# A comparison of mean nearest-neighbour distance and band gap across crystals of space group Cc

The following table lists 16 crystals of space group Cc together with their mean nearest-neighbour distance and band gap, values that were obtained from PBEsol calculations carried out in VASP 6.6.1. It should be kept in mind that the mean atomic mass is determined by the formula and is not an outcome of the calculations. It should be kept in mind that such calculations do not establish whether every one of these crystals can be synthesised, and some are known only as hypothetical structures.

```
crystal     mean nearest-neighbour distance (Å)  mean atomic mass (u)  band gap (eV)
Li2MnO2F                                   1.94                    20          0.286
PNO                                        1.58                    20          4.998
TiSiO4                                     1.66                    23          4.095
Si5GeP8                                    2.25                    33          0.531
AsNO                                       1.76                    35          2.349
Al2InN3                                    1.93                    35          2.029
Na3BSe2S                                   2.31                    39          2.137
SbNO                                       1.95                    51          1.187
AlAgSeS                                    2.35                    61          1.423
CdAgAsS3                                   2.36                    65          1.439
MgZn3Se4                                   2.45                    67          1.497
AlGaTeSeS                                  2.37                    67          1.819
BaSeO                                      2.14                    77          1.485
ScSbSe3                                    2.72                    81          0.387
Mg2In4SbAs                                 2.82                    88          0.000
InSbSe3                                    2.61                    95          0.650
```

Of all the crystals listed, Mg2In4SbAs shows the largest mean nearest-neighbour distance (2.82 Å), while the smallest mean nearest-neighbour distance belongs to PNO (1.58 Å). The mean atomic mass and the mean nearest-neighbour distance broadly move together in this set, so that crystals with a higher mean atomic mass mostly show a larger mean nearest-neighbour distance as well.

An exception can be seen in BaSeO compared with AlAgSeS, since BaSeO has a higher mean atomic mass (77 u as opposed to 61 u) but a smaller mean nearest-neighbour distance (2.14 Å as opposed to 2.35 Å). A steady rise in the mean nearest-neighbour distance is found along PNO 1.58 Å, AsNO 1.76 Å, SbNO 1.95 Å, where one element is exchanged for the next one down its group.